### Density of states near the Fermi level and formation energy across crystals of three elements

Here are calculated density of states near the Fermi level and formation energy for 7 crystals of three elements. The calculations were done with LDA in SIESTA. The mean atomic mass is not a calculated result. It follows from the formula.

```
crystal    structure  DOS within 0.2 eV of the Fermi level (states/eV per atom)  formation energy (eV/atom)  mean atomic mass (u)
V6SbN2          P312                                                      0.840                      -0.514                 50.60
Ta2Nb3As5       R-3m                                                      0.791                      -0.166                101.52
Ru3W3P2           Pm                                                      0.701                      -0.097                114.58
ReSnSe4        P-6m2                                                      0.582                      -0.017                103.47
VMo3N4          P2/m                                                      0.509                      -1.254                 49.35
HfTiSi2         Cmmm                                                      0.482                      -0.574                 70.63
AlCu6Pt         R-3m                                                      0.338                      -0.123                 75.42
```

Of all entries, ReSnSe4 has the highest formation energy, at -0.017 eV/atom, and VMo3N4 has the lowest, at -1.254 eV/atom. Sorting by mean atomic mass puts the crystals roughly, but not exactly, in order of rising formation energy. One case against the trend: for Ta2Nb3As5 the mean atomic mass is 101.52 u and the formation energy is -0.166 eV/atom, for AlCu6Pt the mean atomic mass is 75.42 u and the formation energy is -0.123 eV/atom. The higher mean atomic mass here comes with the lower formation energy.